Computed minimum direct gaps for crystals of two elements

Calculations with PBE+D3(BJ), run in PySCF, provide the minimum direct gaps of the 16 crystals of two elements below. The crystal structures come from an earlier relaxation with a different method, PBE. The mean atomic mass does not come from the calculations. It follows from the formula.

```
crystal    structure  mean atomic mass (u)  minimum direct gap (eV)
HgTe          P3_221                   164                    0.652
CdS         wurtzite                    72                    1.063
RbF        CsCl type                    52                    5.861
RbF      zinc blende                    52                    4.937
RbF         P6_3/mmc                    52                    4.959
RbF        rock salt                    52                    5.488
AlAs        wurtzite                    51                    1.728
SnO2          rutile                    50                    0.523
BAs      zinc blende                    43                    3.305
GeO2          rutile                    35                    1.074
SiS2           I-42d                    31                    3.241
LiCl        wurtzite                    21                    5.838
AlN         wurtzite                    20                    4.134
Si3N4          Fd-3m                    20                    3.339
Si3N4         P6_3/m                    20                    4.413
SiO2          rutile                    20                    4.941
```

No crystal here exceeds RbF (CsCl type) in minimum direct gap (5.861 eV), and none falls below SnO2 (0.523 eV). Knowing the mean atomic mass of a crystal here says little about its minimum direct gap. In the series SiO2 4.941 eV, GeO2 1.074 eV, SnO2 0.523 eV, one element moves down its group of the periodic table, and the minimum direct gap falls at each step. Averaged over the 4 crystals that contain fluorine, the minimum direct gap is 5.311 eV. The remaining crystals average 2.854 eV.